**Computed net spin moment per atom and band gap of crystals that contain oxygen**

Gathered in the table are 9 crystals that contain oxygen, together with their net spin moment per atom and band gap as calculated with SIESTA using PBE+U. All crystals were first relaxed at the PBEsol level, and these structures were then used throughout.

```
crystal     structure  net moment per atom (μB)  band gap (eV)
LaScFeBiO6         R3                     0.500           2.12
Ba2NiMoO6       Fm-3m                     0.200           2.06
CaTiFe2O6          R3                     0.000           2.04
SrTiFe2O6          R3                     0.000           1.94
MgCr2NiO8        C2/m                     0.167           1.90
BaTiFe2O6          R3                     0.000           1.85
CsLiMn3O6          C2                     0.273           1.61
CrNiO4           Cmcm                     0.333           1.47
CoO               R3m                     0.000           0.86
```

For the 3 crystals that contain titanium, the mean net spin moment per atom comes to 0.000 μB, and for the remaining crystals to 0.245 μB. Knowing the net spin moment per atom of a crystal in this set says little about its band gap, since the two vary without any evident pattern.